The following table gives the band gap, electron affinity and ionisation energy for 15 films that contain oxygen. Every entry is the result of an r2SCAN+D3(BJ) calculation performed with the unnamed code.

| crystal | crystal structure | film | band gap (eV) | electron affinity (eV) | ionisation energy (eV) |
|---|---|---|---|---|---|
| Zr5Se2O8(101) | – | 15 Å, Se at the surface | 1.641 | 4.622 | 6.3 |
| ScAlO3(11-20) | R3c | 7.7 Å | 4.330 | 2.513 | 6.8 |
| ZrSO(100) | P4/nmm | 3.6 Å | 2.388 | 4.304 | 6.7 |
| BaBiClO2(100) | Cmcm | 8.7 Å | 2.134 | 2.683 | 4.8 |
| Rh2O3(0001) | R-3c | 9.3 Å | 0.698 | 4.401 | 5.1 |
| KLaHf2O6(100) | I-42m | 8.5 Å | 4.146 | 1.998 | 6.1 |
| RbSrCO3F(11-20) | P-6m2 | 7.9 Å | 4.198 | 1.307 | 5.5 |
| NbAlO4(010) | Pbcn | 5.6 Å | 4.349 | 3.415 | 7.8 |
| YTaO4(010) | P2/c | 5.5 Å | 5.306 | 2.660 | 8.0 |
| Al2O3(10-11) | R-3c | 4.0 Å | 4.183 | 3.131 | 7.3 |
| Nb2O5(010) | Pmmn | 12.9 Å | 1.737 | 4.344 | 6.1 |
| AlCuO2(10-10) | P6_3/mmc | 9.9 Å | 1.747 | 3.068 | 4.8 |
| LiNbO3(10-11) | R-3 | 8.7 Å | 4.099 | 3.525 | 7.6 |
| CO2(001) | P4_12_12 | 4.2 Å | 5.947 | 3.463 | 9.4 |
| ZrHfO4(100) | Pmmn | 3.6 Å | 4.178 | 2.229 | 6.4 |

Looking down the table, I see that the crystals with a larger band gap mostly show a higher ionisation energy too. A counterexample: RbSrCO3F(11-20) (band gap 4.198 eV, ionisation energy 5.5 eV) and ZrSO(100) (band gap 2.388 eV, ionisation energy 6.7 eV). The band gap of RbSrCO3F(11-20) is larger, yet its ionisation energy is lower.